**Minimum direct gaps of crystals that contain sulfur: calculated values**

Using VASP 6.6.1 with SCAN, I calculated the minimum direct gaps of 10 crystals that contain sulfur, and these are the values. All structures come from an earlier relaxation with r2SCAN+D3(BJ). Only the mean atomic mass is not a calculated quantity here, since it follows from the formula.

```
crystal,structure,minimum direct gap (eV),mean atomic mass (u)
InS,C2/m,1.9,73
Al8Te2Se3S3,Cm,1.5,50
BiS2,C2/m,1.5,91
Zr2PtSnS8,C2/m,1.3,63
HgPbS2,R3m,1.3,118
InS,P6_3/mmc,1.2,73
InS,P-6m2,1.1,73
ZrHf2Se4S2,Cm,1.1,92
H15C14SO,P-1,0.9,7
ZrHf2TiSe6S2,Cm,0.2,86
```

InS (C2/m) has the largest minimum direct gap in the table (1.9 eV), and ZrHf2TiSe6S2 has the smallest minimum direct gap (0.2 eV). There is no clear pattern connecting the minimum direct gap with the mean atomic mass in these data. Averaged over the 3 crystals that contain zirconium, the minimum direct gap is 0.9 eV, against 1.3 eV for the rest.